Using SIESTA 5.4.2 with AM05, we computed the ionisation energy and mean nearest-neighbour distance of 10 single layers. The table gives the values.

\begin{tabular}{lrr}
\hline
crystal & ionisation energy (eV) & mean nearest-neighbour distance (Å) \\
\hline
TiCdBr6 & 6.9 & 2.555 \\
GaSe & 5.8 & 2.469 \\
MgBr2 & 7.3 & 2.699 \\
InSe & 5.9 & 2.672 \\
PbO & 4.2 & 2.352 \\
Hg2MoO4 & 6.5 & 1.916 \\
TiCdBr3Cl3 & 7.2 & 2.450 \\
TiRuCl6 & 5.6 & 2.364 \\
GaIn5Te6 & 5.2 & 2.766 \\
TiCdBrCl5 & 7.4 & 2.405 \\
\hline
\end{tabular}

Sorting the crystals by ionisation energy did not bring the mean nearest-neighbour distance into any clear order. Of the crystals in the table, TiCdBrCl5 had the highest ionisation energy (7.4 eV) and PbO the lowest ionisation energy (4.2 eV).